# Poisson's ratio, elastic constant C13 and longitudinal speed of sound in a set of crystals that contain fluorine

For 7 crystals that contain fluorine the calculated Poisson's ratio, elastic constant C13 and longitudinal speed of sound are given below. The calculations used PET-MAD-S 1.6+D3(BJ) and were run in UPET.

```
crystal           Poisson's ratio  C13 (GPa)  longitudinal speed of sound (km/s)
ScAl2F9 (P4/mmm)             0.27       24.0                               8.405
Al2InF9 (P4/mmm)             0.30       30.2                               7.459
Ca2NF (P-3m1)                0.30       20.0                               6.221
NaSbF4 (R-3m)                0.28       34.4                               4.754
BaZnAsF (P4/nmm)             0.26       38.5                               4.034
AgBiF4 (R-3m)                0.34       49.1                               3.869
NaBiF4 (R-3m)                0.29       32.0                               3.753
```

In most pairs of crystals, the one with the higher elastic constant C13 has the lower longitudinal speed of sound. The tendency does not hold for BaZnAsF and NaBiF4. Although BaZnAsF has the higher elastic constant C13, 38.5 GPa compared with 32.0 GPa, its longitudinal speed of sound of 4.034 km/s is higher than the 3.753 km/s of NaBiF4. The elastic constant C13 is highest for AgBiF4, with 49.1 GPa, and lowest for Ca2NF, with 20.0 GPa.